For 18 crystals that contain iridium, the maximum lasting d-shell moment, quasiparticle mass enhancement and Sommerfeld coefficient given here were computed with PBEsol+DMFT, using w2dynamics 1.1.5 on the bands of Quantum ESPRESSO 7.5. Before these calculations, each structure was relaxed with r2SCAN. DMFT describes the paramagnet at 600 K. Unlike the other columns, the mean atomic mass comes from the formula alone and not from the calculations.

```
crystal,max. lasting moment of a d shell (μB),mass enhancement,Sommerfeld coefficient γ (mJ/(K²·mol of atoms)),mean atomic mass (u)
HfTiIr6 (Fm-3m),0.0,1.008,1.70,172.5
AlIrWMo (Pmmm),0.1,1.040,1.23,124.7
Ni3IrSi8 (Pm-3m),0.0,1.045,0.58,49.4
Ir3Ru (Imm2),0.1,1.059,2.65,169.4
Nb2Al3Ir (P6_3/mmc),0.1,1.079,1.39,76.5
RhIr (R-3m),0.1,1.100,3.08,147.6
IrMo3 (Pm-3n),0.2,1.111,3.30,120.0
TiAl5Ir (P4/mmm),0.2,1.118,1.12,53.6
IrRu3 (P6_3/mmc),0.1,1.149,2.08,123.9
Ni2Ir7 (P-31m),0.1,1.158,3.08,162.5
Ti3Ir (Pm-3n),0.2,1.189,4.72,84.0
Al4CoIr2 (R-3m),0.3,1.218,1.69,78.8
IrRuO4 (Cmmm),0.4,1.263,1.82,59.5
Co3IrSi4 (R3),0.1,1.266,0.43,60.2
Co3IrSi3Ge (R3),0.1,1.284,0.49,65.7
NiIr (R-3m),0.2,1.372,5.06,125.5
Ga4Co3Ir (Im-3m),0.3,1.577,2.49,81.0
Ga2CoIr (P4/mmm),0.3,1.608,2.23,97.6
```

No crystal here exceeds Ga2CoIr in quasiparticle mass enhancement, and none falls below HfTiIr6, whose value of 1.008 compares with 1.608 for Ga2CoIr. Crystals with a larger quasiparticle mass enhancement tend to have a larger maximum lasting d-shell moment as well, though the trend is not strict.

Not every pair follows it, however. For Co3IrSi4 the quasiparticle mass enhancement is 1.266 and for IrMo3 it is 1.111, so Co3IrSi4 has the larger quasiparticle mass enhancement, but its maximum lasting d-shell moment of 0.1 μB is smaller than the 0.2 μB found for IrMo3. The crystals IrRuO4 and Co3IrSi3Ge have nearly the same quasiparticle mass enhancement, 1.263 and 1.284, but their maximum lasting d-shell moment differs clearly, at 0.4 μB and 0.1 μB.